## Band gaps of crystals that contain hafnium

We calculated the band gaps of 9 crystals that contain hafnium with PBEsol. The calculations used CP2K. The table gives the results. Structural relaxation was done separately, with r2SCAN. The mean atomic mass is not a calculated result. It follows from the formula. With PBEsol, calculated band gaps usually fall below measured values. Calculations of this kind cannot confirm that each crystal can be made. Some of them exist only on paper.

\begin{tabular}{lrr}
\hline
crystal & band gap (eV) & mean atomic mass (u) \\
\hline
Sr3Zr2HfO9 (Cmmm) & 3.4 & 51 \\
HfSi3C4 (P3m1) & 0.9 & 39 \\
Hf2TeN2 (P-3m1) & 0.0 & 103 \\
HfCu2Si2 (I4/mmm) & 0.0 & 72 \\
Ba2HfTiO6 (P4mm) & 2.4 & 60 \\
SrHfO3 (Cmcm) & 4.0 & 63 \\
HfSnO4 (I4\_1md) & 2.1 & 60 \\
HfTaC2 (R-3m) & 0.0 & 96 \\
Zr2HfNiSi4 (Pm) & 0.0 & 66 \\
\hline
\end{tabular}

The mean band gap is 3.0 eV among the 4 crystals that contain oxygen and 0.2 eV among the remaining ones. In most cases, a larger band gap goes with a lower mean atomic mass. Compare SrHfO3 with HfSi3C4. The band gap of SrHfO3 is larger, at 4.0 eV against 0.9 eV. But its mean atomic mass is higher, at 63 u against 39 u.